## Density and mean nearest-neighbour distance of crystals that contain lithium

The table below lists density and mean nearest-neighbour distance for 11 crystals that contain lithium, calculated with PET-MAD-S 1.6 in UPET. The mean atomic masses were worked out from the formulas alone.

```
crystal      structure  mean atomic mass (u)  density (g/cm³)  mean nearest-neighbour distance (Å)
Li3PO4          Pmn2_1                 14.47            2.515                                 1.69
Li2CuSn          F-43m                 49.03            5.344                                 2.70
Li2Si2O5          Ccc2                 16.67            2.461                                 1.68
Ca2Li2Mg2O5      P-3m1                 20.24            3.192                                 2.15
Li2ZnAl        Heusler                 26.56            3.006                                 2.67
NaLiAl2S4         P3m1                 26.52            2.047                                 2.26
Li2SiF6           P321                 17.33            2.989                                 1.75
CsLiMoO4         F-43m                 42.83            3.370                                 2.02
Li2AuCl3         P-3m1                 52.87            4.786                                 2.60
Cs2LiAsI6       P4/mmm                110.91            4.560                                 3.10
Li5TaO5           C2/m                 26.88            4.611                                 1.96
```

On the whole, the mean atomic mass rises with the mean nearest-neighbour distance: where the mean nearest-neighbour distance is larger, the mean atomic mass is mostly higher too. Ca2Li2Mg2O5 and Li5TaO5 go against this tendency. Ca2Li2Mg2O5 has the larger mean nearest-neighbour distance (2.15 Å against 1.96 Å), yet its mean atomic mass is lower (20.24 u against 26.88 u). The largest mean nearest-neighbour distance in the table belongs to Cs2LiAsI6 (3.10 Å), the smallest to Li2Si2O5 (1.68 Å).